We calculate band gaps for 8 crystals of space group P3m1 with PBEsol, using Quantum ESPRESSO 7.5, and list them below. The geometries are those relaxed beforehand with PBE+D3(BJ). The formula alone fixes the mean atomic mass, so no calculation enters that column.

| crystal | mean atomic mass (u) | band gap (eV) |
|---|---|---|
| Mo2TeSe3 | 92.74 | 0.520 |
| ZrHf3Se4S4 | 89.23 | 0.456 |
| Mo2Te3Se | 108.95 | 0.384 |
| Mo4Te2Se3S3 | 81.01 | 0.203 |
| NbMo3Se4S4 | 68.74 | 0.000 |
| NaLiNbO2 | 30.97 | 0.000 |
| NaLiNbS2 | 37.39 | 0.000 |
| NaLiNbSe2 | 56.16 | 0.000 |

Crystals with a higher mean atomic mass tend to have a larger band gap as well. Not every pair follows the rule. The mean atomic mass of Mo2Te3Se is higher than that of Mo2TeSe3, 108.95 u against 92.74 u, yet its band gap, 0.384 eV, is smaller than that of Mo2TeSe3, 0.520 eV. The 4 crystals that contain niobium have a mean band gap of 0.000 eV, the rest 0.391 eV.